We ran LDA calculations in GPAW for 6 crystals of the CdI2 type that contain sulfur. The table shows the resulting lattice parameter c and formation energy. Unlike the other columns, the mean atomic mass follows directly from the formula.

```
crystal	mean atomic mass (u)	c (Å)	formation energy (eV/atom)
TaS2	82	5.709	-1.2230
HfS2	81	5.666	-1.7063
SnS2	61	5.684	-0.5256
RuS2	55	4.811	-0.3953
GeS2	46	5.639	-0.3729
VS2	38	5.535	-1.0739
```

The mean atomic mass and the lattice parameter c mostly go together: a higher mean atomic mass usually means a larger lattice parameter c. HfS2 and SnS2 break the trend. With 81 u, the mean atomic mass of HfS2 is higher than the 61 u of SnS2. The lattice parameter c of HfS2 is smaller, though: 5.666 Å against 5.684 Å. The largest lattice parameter c is found for TaS2 (5.709 Å), the smallest lattice parameter c for RuS2 (4.811 Å).